Point defects in crystals that contain indium: change in volume per atom and distance to the site's neighbours

For 14 point defects in crystals that contain indium, I ran PET-OMat-S calculations in UPET and collected the change in volume per atom and distance to the site's neighbours in the table below.

| crystal | crystal structure | defect | change in volume (%) | mean distance to neighbours (Å) |
|---|---|---|---|---|
| AlGaIn2O6 | P-6m2 | 16.7% F | 6.76 | 1.9975 |
| AlIn3BiAs3 | Amm2 | Si-doped, cell of 32 atoms | -2.58 | 2.5524 |
| AlIn5As2P4 | P3m1 | Sn-doped, cell of 48 atoms | 0.93 | 2.7722 |
| In2O3 | R-3c | Se-doped, cell of 40 atoms | 0.36 | 2.1641 |
| GaInCdSe4 | I-4 | Zn-doped, cell of 35 atoms | 0.05 | 2.4887 |
| AlGa2In3N6 | P3m1 | Ge-doped, cell of 36 atoms | -2.17 | 1.8902 |
| AlIn2SbAs2 | P3m1 | Ge-doped, cell of 24 atoms | -2.11 | 2.6342 |
| Ga2InAs3 | Cmc2_1 | Ge-doped, cell of 24 atoms | 0.86 | 2.5312 |
| AlInCdO4 | R3m | 6.25% Cl, +1.5% biaxial strain in the (0001) plane | 4.36 | 2.3309 |
| AlIn3O6 | R3 | Zn-doped, cell of 40 atoms | 1.81 | 2.1382 |
| GaIn4Sb3As2 | R3m | Mg-doped, cell of 30 atoms | -0.81 | 2.7260 |
| InTlP2 | Cm | 12.5% Ge, −2% biaxial strain in the (11-20) plane | 1.11 | 2.6280 |
| Al2GaInN4 | Pm | Ge-doped, cell of 32 atoms | 0.48 | 1.9310 |
| GaInO3 | R32 | 25% Zn | -2.17 | 2.1559 |

- Ge-doped AlGa2In3N6 sits at the low end with a distance to the site's neighbours of 1.8902 Å, and Sn-doped AlIn5As2P4 at the high end with 2.7722 Å.
- In this table the change in volume per atom and the distance to the site's neighbours show no clear relation.
- Of these crystals, 5 contain arsenic. Their mean distance to the site's neighbours is 2.6432 Å, while the others have a mean of 2.1916 Å.